### Crystals of space group P6/mmm: density and mean nearest-neighbour distance

The density and mean nearest-neighbour distance listed here for 21 crystals of space group P6/mmm are calculated values. We obtained them with r2SCAN in VASP 6.6.1. Keep in mind that the mean atomic mass is fixed by the formula alone and is not a calculated result.

```
crystal,density (g/cm³),mean atomic mass (u),mean nearest-neighbour distance (Å)
LaZn3Pb2,8.634,124.91,2.9998
LiInC12,2.703,18.99,1.6459
BaGa2,5.309,92.26,2.9036
LuSi2,7.104,77.05,2.5634
TaP2,9.197,80.97,2.5366
TlSb2,8.537,149.30,3.2249
YH2Cl,3.131,31.59,2.3183
LaPd5,10.053,111.83,2.7577
VP2,4.851,37.63,2.4593
YCo6Ge6,8.478,67.56,2.4397
MoO3,4.004,35.99,1.8982
LuRh3B2,10.835,84.22,2.3457
NaPt3B,13.880,123.81,2.2733
CaZn5,5.930,61.16,2.6719
HoB2,8.709,62.18,2.1574
BaAg5,8.235,112.78,2.9292
CeIr5,17.509,183.54,2.7079
LaLuRh6B4,10.130,81.22,2.3519
BaSrPt10,15.793,181.31,2.7705
NbB2,6.784,38.18,2.0163
LuOs3B2,16.127,127.88,2.3277
```

The mean nearest-neighbour distance ranges from 1.6459 Å for LiInC12 to 3.2249 Å for TlSb2. As a rule, the mean atomic mass is higher where the mean nearest-neighbour distance is larger. This is a tendency, not a strict law.

CaZn5 and NaPt3B go against this tendency. CaZn5 has the larger mean nearest-neighbour distance of the two (2.6719 Å against 2.2733 Å), yet its mean atomic mass (61.16 u) is lower than that of NaPt3B (123.81 u). CaZn5 (2.6719 Å) and CeIr5 (2.7079 Å) are close in mean nearest-neighbour distance, but their mean atomic masses differ clearly, at 61.16 u and 183.54 u.